## Product of resistivity and mean free path, formation energy, net spin moment per atom and volume per atom of crystals that contain manganese: calculated values

This table gives calculated values of the product of resistivity and mean free path, formation energy, net spin moment per atom and volume per atom for 9 crystals that contain manganese. The calculations used PBE and were carried out in VASP.

```
crystal                resistivity × mean free path (×10⁻¹⁶ Ω m²)  formation energy (eV/atom)  net moment per atom (μB)  volume per atom (Å³)
MnFe2Ni (P2/m)                                              5.283                      0.1025                      1.13                  10.9
MnCo3 (P-6m2)                                               5.660                      0.0568                      0.92                  10.7
MnPd (NiAs type)                                            8.911                     −0.0149                      2.13                  15.3
MnGa (P4/mmm)                                              10.234                     −0.1448                      1.25                  13.5
Mn3GaC (Pm-3m)                                             11.624                     −0.1619                      0.82                  11.1
MnCo2Ge (Heusler)                                          13.225                     −0.2592                      1.25                  11.8
TaMnMoP3 (R3)                                              15.390                     −0.5938                      0.13                  14.3
MnNiSb (half-Heusler)                                      16.077                     −0.2111                      1.33                  17.2
MnAuSb (half-Heusler)                                      19.538                      0.0375                      1.54                  22.3
```

- Of all the entries, MnAuSb shows the largest product of resistivity and mean free path (19.538 ×10⁻¹⁶ Ω m²), while MnFe2Ni shows the smallest product of resistivity and mean free path (5.283 ×10⁻¹⁶ Ω m²).
- A larger product of resistivity and mean free path is, for the most part, accompanied by a larger volume per atom.
- One deviation concerns MnCo2Ge and MnPd. The product of resistivity and mean free path is larger for MnCo2Ge, at 13.225 ×10⁻¹⁶ Ω m² against 8.911 ×10⁻¹⁶ Ω m², but the volume per atom of MnCo2Ge, 11.8 Å³, is smaller than that of MnPd, 15.3 Å³.

PBE usually gives volumes slightly larger than measured, and hence densities slightly too low.